## Calculated mean nearest-neighbour distance and formation energy of crystals of space group Pmm2 that contain antimony

The table holds calculated mean nearest-neighbour distance and formation energy of 7 crystals of space group Pmm2 that contain antimony. Method: r2SCAN. Program: VASP. No calculation is needed for the mean atomic mass. The formula gives it.

```json
[
  {"crystal": "Ag3Sb", "mean atomic mass (u)": 111.3, "mean nearest-neighbour distance (Å)": 2.92, "formation energy (eV/atom)": 0.11},
  {"crystal": "Al3GaSb4", "mean atomic mass (u)": 79.7, "mean nearest-neighbour distance (Å)": 2.69, "formation energy (eV/atom)": 0.09},
  {"crystal": "Ga3InSb4", "mean atomic mass (u)": 101.4, "mean nearest-neighbour distance (Å)": 2.68, "formation energy (eV/atom)": -0.22},
  {"crystal": "AlIn5Sb2As4", "mean atomic mass (u)": 95.4, "mean nearest-neighbour distance (Å)": 2.62, "formation energy (eV/atom)": -0.35},
  {"crystal": "ZnSnSbP", "mean atomic mass (u)": 84.2, "mean nearest-neighbour distance (Å)": 2.51, "formation energy (eV/atom)": -0.12},
  {"crystal": "VCd2SbAs4", "mean atomic mass (u)": 87.2, "mean nearest-neighbour distance (Å)": 2.50, "formation energy (eV/atom)": -0.04},
  {"crystal": "Al4SbAs2N", "mean atomic mass (u)": 49.2, "mean nearest-neighbour distance (Å)": 2.31, "formation energy (eV/atom)": -0.45}
]
```

The mean nearest-neighbour distance is largest for Ag3Sb (2.92 Å) and smallest for Al4SbAs2N (2.31 Å). A higher formation energy mostly goes with a larger mean nearest-neighbour distance. VCd2SbAs4 does not follow this. Its formation energy is higher than that of Ga3InSb4, -0.04 eV/atom against -0.22 eV/atom. Yet its mean nearest-neighbour distance is smaller: 2.50 Å against 2.68 Å.

Whether all these crystals can be made is not shown by this kind of calculation. Some are known only on paper.